We calculated the mean nearest-neighbour distance, effective electron mass, minimum optical phonon frequency and maximum zone-centre phonon frequency without LO shift of 14 crystals of space group Fm-3m with PBEsol in SIESTA. The table reports the results.

| crystal | mean nearest-neighbour distance (Å) | electron mass (mₑ) | min. optical phonon at Γ (cm⁻¹) | max. phonon at Γ, no LO shift (cm⁻¹) |
|---|---|---|---|---|
| Cs2SnF6 | 2.27 | 0.858 | 64.19 | 532 |
| Cs2PdF6 | 2.20 | 3.479 | 61.56 | 592 |
| Cs2GeF6 | 2.13 | 0.843 | 64.65 | 560 |
| K2PdF6 | 2.14 | 1.977 | 69.03 | 611 |
| Ba2TaAlO6 | 2.14 | 0.806 | 142.24 | 781 |
| Rb2SnCl6 | 2.72 | 0.467 | 39.98 | 303 |
| Ba2TiPbO6 | 2.18 | 0.358 | -54.02 | 740 |
| Na2PdF6 | 2.10 | 1.410 | -108.27 | 633 |
| SrZr2PbO6 | 2.24 | 0.366 | -176.44 | 848 |
| Ba2ZrSnO6 | 2.25 | 0.442 | 45.14 | 771 |
| Li2AgSbBr6 | 2.95 | 0.261 | -169.46 | 192 |
| SrHf2PbO6 | 2.22 | 0.361 | -155.00 | 868 |
| Cs2TaNbO6 | 2.21 | 0.383 | -265.29 | 772 |
| YNbPb2O6 | 2.19 | 0.272 | -187.89 | 844 |

Among these crystals, Cs2PdF6 reaches the largest effective electron mass. The crystal with the smallest effective electron mass is Li2AgSbBr6. Where the effective electron mass is larger, the minimum optical phonon frequency is usually higher too. One exception is Cs2PdF6. Its effective electron mass of 3.479 mₑ exceeds the 0.806 mₑ of Ba2TaAlO6, but its minimum optical phonon frequency (61.56 cm⁻¹) is lower than that of Ba2TaAlO6 (142.24 cm⁻¹). The tendency also fails for Na2PdF6 and Ba2ZrSnO6. The effective electron mass is larger for Na2PdF6 (1.410 mₑ) than for Ba2ZrSnO6 (0.442 mₑ). The minimum optical phonon frequency, by contrast, is lower for Na2PdF6 (-108.27 cm⁻¹) than for Ba2ZrSnO6 (45.14 cm⁻¹). A mean effective electron mass of 2.289 mₑ holds for the 3 crystals that contain palladium. The rest have a mean of 0.492 mₑ. Some frequencies in the table are given as negative values. These values represent imaginary frequencies. They show that the structure is not stable in its present form.